VASP 6.6.1 was used to calculate minimum direct gaps at the LAK level for 11 crystals that contain tin, and the table reports the values obtained. Prior to these calculations, all structures were relaxed with PBE. The column for mean atomic mass is derived from the composition alone. It cannot be concluded from these calculations that all of these crystals can be made. Some exist only on paper.

| crystal | minimum direct gap (eV) | mean atomic mass (u) |
|---|---|---|
| CsSnI2Cl (Pmmm) | 2.19 | 108.17 |
| Sn3As4 (I-43d) | 0.46 | 93.69 |
| Ti2SnPb3O9 (P4mm) | 3.05 | 65.34 |
| HfSn3O8 (Pmmm) | 2.34 | 55.22 |
| ZnCdSn2O6 (Cm) | 1.63 | 51.12 |
| GeSnO3 (Amm2) | 3.00 | 47.87 |
| Al2SnPbO6 (Imm2) | 2.40 | 47.59 |
| HfAl2SnO6 (P4/mmm) | 2.76 | 44.72 |
| SnSiO4 (R-3m) | 3.35 | 35.13 |
| MgSi2SnO7 (C2) | 4.14 | 28.29 |
| Si3SnO8 (C2/m) | 4.13 | 27.58 |

In general, where the minimum direct gap is larger, the mean atomic mass is lower. Ti2SnPb3O9 and Al2SnPbO6 deviate from this tendency. Ti2SnPb3O9 has the larger minimum direct gap of the two (3.05 eV against 2.40 eV), yet its mean atomic mass is higher than that of Al2SnPbO6 (65.34 u against 47.59 u). Averaged over the 3 crystals that contain silicon, the minimum direct gap is 3.87 eV. Averaged over the rest, it is 2.23 eV. The largest minimum direct gap in the table belongs to MgSi2SnO7 (4.14 eV), the smallest to Sn3As4 (0.46 eV).